### Table of lattice parameter a and lattice parameter b for crystals of space group Cm that contain sulfur

Here are 7 crystals of space group Cm that contain sulfur with their lattice parameter a and lattice parameter b. The values come from r2SCAN+SOC calculations run in the unnamed code. The mean atomic mass is simply taken from each formula and isn't part of the calculated results.

| crystal | a (Å) | mean atomic mass (u) | b (Å) |
|---|---|---|---|
| Zn3PbTe2SeS | 9.468 | 96 | 8.2045 |
| Zn3HgTe2SeS | 8.440 | 95 | 8.4034 |
| Zn3CdTe2SeS | 8.452 | 84 | 8.3792 |
| AlGaW2S8 | 11.154 | 60 | 6.7904 |
| ZnCu2SiSeS3 | 7.520 | 49 | 7.4567 |
| CaCu2SiSeS3 | 8.123 | 46 | 8.5793 |
| BeCu2SiSeS3 | 7.227 | 42 | 7.1332 |

Of all the crystals here, BeCu2SiSeS3 has the smallest lattice parameter a, 7.227 Å, and AlGaW2S8 the largest, 11.154 Å. On the whole, lattice parameter a goes up with mean atomic mass: where the mean atomic mass is higher, the lattice parameter a tends to be larger too. This does not hold for Zn3HgTe2SeS and AlGaW2S8, though: the mean atomic mass of Zn3HgTe2SeS is higher (95 u compared with 60 u), yet its lattice parameter a is smaller than that of AlGaW2S8 (8.440 Å compared with 11.154 Å). Keep in mind that some of these crystals exist only on paper. Calculations of this kind don't show which ones can be made.